Calculated lattice parameter c and mean nearest-neighbour distance for crystals of space group Pnnm that contain chlorine

Calculations with PBEsol in VASP gave the lattice parameter c and mean nearest-neighbour distance for 6 crystals of space group Pnnm that contain chlorine, which are tabulated below.

\begin{tabular}{lrr}
\hline
crystal & c (Å) & mean nearest-neighbour distance (Å) \\
\hline
Ba2CoSe2Cl2O6 & 5.343 & 2.015 \\
ZnCl2 & 3.526 & 2.389 \\
MgCl2 & 3.684 & 2.476 \\
CdCl2 & 3.875 & 2.597 \\
CaCl2 & 4.127 & 2.719 \\
SrCl2 & 4.446 & 2.872 \\
\hline
\end{tabular}

No clear relation between the mean nearest-neighbour distance and the lattice parameter c was found in this table. The lattice parameter c ranged from 3.526 Å for ZnCl2 to 5.343 Å for Ba2CoSe2Cl2O6.